# Table of lattice parameter b, minimum optical phonon frequency and minimum direct gap for crystals of space group Amm2 that contain carbon

This table holds calculated lattice parameter b, minimum optical phonon frequency and minimum direct gap for 6 crystals of space group Amm2 that contain carbon. The calculations used PBEsol and were run in VASP 6.6.1.

```
crystal  b (Å)  min. optical phonon at Γ (cm⁻¹)  minimum direct gap (eV)
SiC       6.29                              174                    0.224
Si3PbC4   6.50                              119                    1.177
Si3SnC4   6.42                              152                    1.257
ZrSi3C4   6.50                              146                    1.530
HfSi3C4   6.47                              131                    1.597
TiSi3C4   6.31                              185                    1.609
```

- Where the minimum optical phonon frequency is higher, the lattice parameter b is mostly smaller.
- An exception to this is ZrSi3C4. Its minimum optical phonon frequency (146 cm⁻¹) is higher than that of HfSi3C4 (131 cm⁻¹), yet its lattice parameter b (6.50 Å) is larger than the 6.47 Å of HfSi3C4.
- Along TiSi3C4 185 cm⁻¹, ZrSi3C4 146 cm⁻¹, HfSi3C4 131 cm⁻¹, where one element moves down its group, the minimum optical phonon frequency falls step by step.